### Distance to the site's neighbours, substitution energy and change in volume per atom in a set of sulfur-doped crystals that contain phosphorus

The table lists the distance to the site's neighbours, substitution energy and change in volume per atom of 7 sulfur-doped crystals that contain phosphorus, calculated with PET-OMat-S+D3(BJ) in UPET.

| crystal | crystal structure | defect | mean distance to neighbours (Å) | substitution energy (eV) | change in volume (%) |
|---|---|---|---|---|---|
| Al6SbAsP4 | Cm | S-doped, cell of 36 atoms | 2.44 | −0.46 | −0.2 |
| In6SbAs2P3 | P3m1 | S-doped, cell of 36 atoms | 2.66 | −0.59 | 0.0 |
| BaCa2AsP | P4mm | S-doped, cell of 30 atoms | 2.81 | −1.66 | −0.3 |
| AlIn5Sb2P4 | P3m1 | S-doped, cell of 36 atoms | 2.60 | −1.30 | −1.4 |
| Cd2Si2As3P | C2 | S-doped, cell of 32 atoms | 2.51 | −0.11 | 0.4 |
| TaNbP2 | Imm2 | S-doped, cell of 36 atoms | 2.52 | −0.38 | −0.2 |
| In3SbAsP | Pm | S-doped, cell of 24 atoms | 2.67 | −0.62 | −0.2 |

The distance to the site's neighbours of S-doped BaCa2AsP, 2.81 Å, is the largest value in the table, and that of S-doped Al6SbAsP4, 2.44 Å, is the smallest. The distance to the site's neighbours and the substitution energy tend to move in opposite directions: a larger distance to the site's neighbours usually goes with a lower substitution energy. S-doped In6SbAs2P3 goes against this tendency: its distance to the site's neighbours is larger than that of S-doped AlIn5Sb2P4 (2.66 Å against 2.60 Å), yet its substitution energy is higher (−0.59 eV against −1.30 eV). Each defect is neutral, and its energy is calculated for atoms exchanged with the pure elements.